Computed density of states near the Fermi level, Fermi velocity, volume per atom and density for crystals of three elements

This table holds density of states near the Fermi level, Fermi velocity, volume per atom and density for 7 crystals of three elements. The calculations used r2SCAN+SOC as implemented in the unnamed plane-wave code.

| crystal | DOS within 0.2 eV of the Fermi level (states/eV per atom) | mean Fermi velocity (×10⁵ m/s) | volume per atom (Å³) | density (g/cm³) |
|---|---|---|---|---|
| HfWN2 (P3m1) | 0.21 | 2.05 | 13.096 | 12.4 |
| Ti2AlCu (P3m1) | 0.53 | 2.90 | 15.427 | 5.0 |
| NiPdO2 (R-3m) | 0.59 | 3.07 | 10.565 | 7.7 |
| ScRuGe2 (Heusler) | 0.50 | 4.54 | 15.799 | 7.7 |
| BaPdAs (P-6m2) | 0.58 | 4.79 | 26.210 | 6.7 |
| BaNiCu2 (R3m) | 0.55 | 4.91 | 20.498 | 6.5 |
| CuSbTe2 (R-3m) | 0.32 | 7.70 | 25.668 | 7.1 |

The highest Fermi velocity is found for CuSbTe2 (7.70 ×10⁵ m/s), the lowest Fermi velocity for HfWN2 (2.05 ×10⁵ m/s). A larger volume per atom tends to go with a higher Fermi velocity. Compare HfWN2 and NiPdO2. HfWN2 has a larger volume per atom (13.096 Å³, against 10.565 Å³ for NiPdO2), but a lower Fermi velocity (2.05 ×10⁵ m/s, against 3.07 ×10⁵ m/s). Crystals that contain copper (3 of them) average 5.17 ×10⁵ m/s in Fermi velocity, the rest 3.61 ×10⁵ m/s.